Calculated density of states near the Fermi level, band gap and volume per atom of crystals of space group R3m that contain sulfur

Listed here are the density of states near the Fermi level, band gap and volume per atom of 6 crystals of space group R3m that contain sulfur. Each value was computed with LDA in Quantum ESPRESSO 7.5.

| crystal | DOS within 0.2 eV of the Fermi level (states/eV per atom) | band gap (eV) | volume per atom (Å³) |
|---|---|---|---|
| TaS2 | 0.73 | 0.0 | 18.2 |
| Hg2TeS | 0.10 | 0.0 | 29.0 |
| NbTeS | 1.06 | 0.0 | 21.5 |
| ReSeS | 0.65 | 0.0 | 17.6 |
| NiS | 0.45 | 0.0 | 12.8 |
| NbS2 | 0.84 | 0.0 | 18.1 |

Of these crystals, Hg2TeS has the largest volume per atom, at 29.0 Å³. NiS has the smallest volume per atom, at 12.8 Å³. Sorting these crystals by volume per atom gives no clear order in density of states near the Fermi level.